# Computed minimum optical phonon frequency, effective electron mass and effective hole mass for a set of crystals that contain aluminium

This table gives minimum optical phonon frequency, effective electron mass and effective hole mass for 12 crystals that contain aluminium. The values are not measured. They were calculated with PBE+D3(BJ), using CP2K. The column with the mean atomic mass was not calculated. It is obtained from the formula of each crystal.

```
crystal     structure  min. optical phonon at Γ (cm⁻¹)  mean atomic mass (u)  electron mass (mₑ)  hole mass (mₑ)
Al3InSbAs3       Ima2                               43                    68                 0.1           0.205
Al2GaAs3        I-4m2                              -77                    58                 0.1           0.184
AlPTe2S2           C2                               48                    63                 0.6           0.879
Al5Sb3As2       I-4m2                               54                    65                 0.2           0.194
Al3AsP2          P3m1                               78                    36                 0.3           0.317
Al4Sb3As         Amm2                               50                    69                 0.1           0.185
Al2SbAs          P3m1                               54                    63                 0.1           0.233
Al5As3P2          R3m                               55                    42                 0.3           0.294
Al4As3P         P-43m                               97                    45                 0.4           0.266
Al4AsP3          Amm2                               84                    34                 0.3           0.313
Al4AsP3         P-43m                              118                    34                 0.3           0.321
Al4Sb2AsP          Cm                               56                    57                 0.1           0.220
```

Al4AsP3 (P-43m) has the highest minimum optical phonon frequency, 118 cm⁻¹. Al2GaAs3 has the lowest, -77 cm⁻¹. The table shows a tendency for the mean atomic mass to decrease as the minimum optical phonon frequency increases. Some crystals do not fit this tendency. Compare Al5Sb3As2 and Al2GaAs3. Al5Sb3As2 has the higher minimum optical phonon frequency, 54 cm⁻¹ against -77 cm⁻¹. Its mean atomic mass, however, is higher: 65 u against 58 u. Likewise, Al4As3P does not follow the tendency when set against Al3AsP2. With 97 cm⁻¹, Al4As3P has the higher minimum optical phonon frequency, while Al3AsP2 has 78 cm⁻¹. The mean atomic mass of Al4As3P, however, is higher: 45 u, where Al3AsP2 has 36 u. Split the table in two groups. The 7 crystals that contain phosphorus have a mean minimum optical phonon frequency of 77 cm⁻¹, and all others have a mean of 25 cm⁻¹. Negative values in the phonon table are the usual way of writing imaginary frequencies. Their presence means the structure, as given, is not a stable one.